# Density, mean nearest-neighbour distance and effective electron mass of crystals of four elements from calculation

For 10 crystals of four elements I calculated the density, mean nearest-neighbour distance and effective electron mass with LDA, running the calculations in VASP. The results are in the table that follows.

| crystal | density (g/cm³) | mean nearest-neighbour distance (Å) | electron mass (mₑ) |
|---|---|---|---|
| NaLaSn2O6 (Fm-3m) | 6.4 | 2.164 | 0.236 |
| Al2Ga3As2P3 (R3m) | 4.0 | 2.366 | 0.362 |
| SrCaSn2O6 (Pmma) | 6.1 | 2.109 | 0.376 |
| SiSnCO6 (P2) | 3.7 | 1.513 | 0.652 |
| Cs2SnPbI6 (Pmc2_1) | 5.5 | 3.229 | 0.463 |
| ScAl2BiO6 (P4/mmm) | 6.9 | 1.963 | 0.556 |
| MgCdSn2O4 (P4mm) | 6.7 | 2.142 | 0.481 |
| TaNbCu2O6 (R-3) | 7.7 | 1.944 | 0.539 |
| K2TaNbO6 (R3m) | 6.0 | 2.118 | 0.397 |
| Zn5CdHg2S8 (Pm) | 5.5 | 2.334 | 0.123 |

A larger mean nearest-neighbour distance usually goes with a smaller effective electron mass here. The tendency does not hold for Cs2SnPbI6 and NaLaSn2O6. The mean nearest-neighbour distance of Cs2SnPbI6 is 3.229 Å and that of NaLaSn2O6 is 2.164 Å, but the effective electron mass of Cs2SnPbI6, 0.463 mₑ, is larger than the 0.236 mₑ of NaLaSn2O6. Al2Ga3As2P3 and Zn5CdHg2S8 have nearly the same mean nearest-neighbour distance, 2.366 Å and 2.334 Å, but clearly different effective electron masses: 0.362 mₑ and 0.123 mₑ. Averaged over the 7 crystals that contain oxygen, the effective electron mass is 0.462 mₑ, compared with 0.316 mₑ for the remaining crystals.